Take 6 crystals of space group Pmn2_1. Their band gap and volume per atom were worked out with PBEsol+D3 in SIESTA, and that is what the table shows. The mean atomic mass isn't a result of the calculations. It follows directly from the formula.

| crystal | band gap (eV) | volume per atom (Å³) | mean atomic mass (u) |
|---|---|---|---|
| HgCdTe2 | 0.21 | 33.6 | 142.05 |
| Cd2TeSe | 0.52 | 30.3 | 107.85 |
| Mg2TeSe | 2.08 | 29.2 | 63.80 |
| Zn2TeSe | 0.96 | 25.1 | 84.33 |
| In2SeS | 0.37 | 24.0 | 85.17 |
| GaAlAs2 | 1.20 | 22.8 | 61.64 |

Looking across the table, a larger volume per atom tends to come with a higher mean atomic mass. The tendency does not hold for every pair. Mg2TeSe has the larger volume per atom (29.2 Å³ against 24.0 Å³ for In2SeS), yet its mean atomic mass of 63.80 u is lower than that of In2SeS, at 85.17 u. HgCdTe2 comes out with the largest volume per atom in the table, 33.6 Å³, while GaAlAs2 has the smallest, 22.8 Å³. With PBEsol+D3, the calculated band gaps are usually smaller than the measured values.